## Calculated effective hole mass and effective electron mass of crystals that contain carbon

For this exercise, 12 crystals that contain carbon were calculated with rSCAN in VASP, and the table gives their effective hole mass and effective electron mass. A relaxation with PBEsol preceded these calculations and provided the crystal structures. No calculation is needed for the mean atomic mass, which is determined by the formula alone.

```
crystal   structure  hole mass (mₑ)  electron mass (mₑ)  mean atomic mass (u)
SnC          P6_3mc           0.241               0.100                  65.4
GaC2N        P222_1           0.421               0.608                  26.9
AlC2N        P222_1           0.513               0.599                  16.3
SiC             R3m           0.600               0.498                  20.0
Si7GeC8         R3m           0.601               0.462                  22.8
Si7SnC8         R3m           0.606               0.454                  25.7
TiSi6C7         R3m           0.779               0.981                  21.5
HfSiC2         P3m1           1.073               0.779                  57.6
ZnCO3          R-3c           1.675               0.698                  25.1
TiSiC2         P3m1           1.737               0.750                  25.0
CaZnC2O6        R-3           2.246               1.046                  22.5
CaCO3          R-3c           2.622               1.898                  20.0
```

As a rule, the effective electron mass and the effective hole mass rise together here, although the rule need not hold for every pair. A case that runs against it is GaC2N, whose effective electron mass of 0.608 mₑ exceeds the 0.454 mₑ of Si7SnC8, while its effective hole mass of 0.421 mₑ is smaller than the value for Si7SnC8, 0.606 mₑ. The largest effective electron mass in the table is that of CaCO3, at 1.898 mₑ. At the other end stands SnC, with 0.100 mₑ.